# Volume per atom and minimum direct gap of selected crystals of space group Cmmm

The following table summarizes calculated volume per atom and minimum direct gap for 8 crystals of space group Cmmm. The calculations employed PBE+U as implemented in the unnamed code. The mean atomic mass listed in the table is derived from the composition rather than from the calculations.

```
crystal,mean atomic mass (u),volume per atom (Å³),minimum direct gap (eV)
Mg7ZnO8,22.7,9.694,3.9
TiGeO4,30.7,10.273,1.5
SrCaTi2O6,31.9,11.951,2.6
ZrGeO4,38.0,11.459,1.3
SrCaZr2O6,40.6,13.840,3.4
HfGeO4,52.5,11.331,1.5
Mg7ZnSe8,54.2,20.731,1.2
SrCaHf2O6,58.1,13.664,3.7
```

The volume per atom generally follows the mean atomic mass, being larger in crystals whose mean atomic mass is higher. A counterexample is given by HfGeO4 and SrCaTi2O6. With a mean atomic mass of 52.5 u, HfGeO4 exceeds SrCaTi2O6 (31.9 u) in this respect, but its volume per atom, 11.331 Å³, is smaller than the 11.951 Å³ found for SrCaTi2O6.

Substitution down a single group, as in TiGeO4 10.273 Å³, ZrGeO4 11.459 Å³, HfGeO4 11.331 Å³, affects the volume per atom in a non-monotonic manner. Averaged over the 3 crystals that contain germanium, the volume per atom is 11.021 Å³. The other crystals average 13.976 Å³.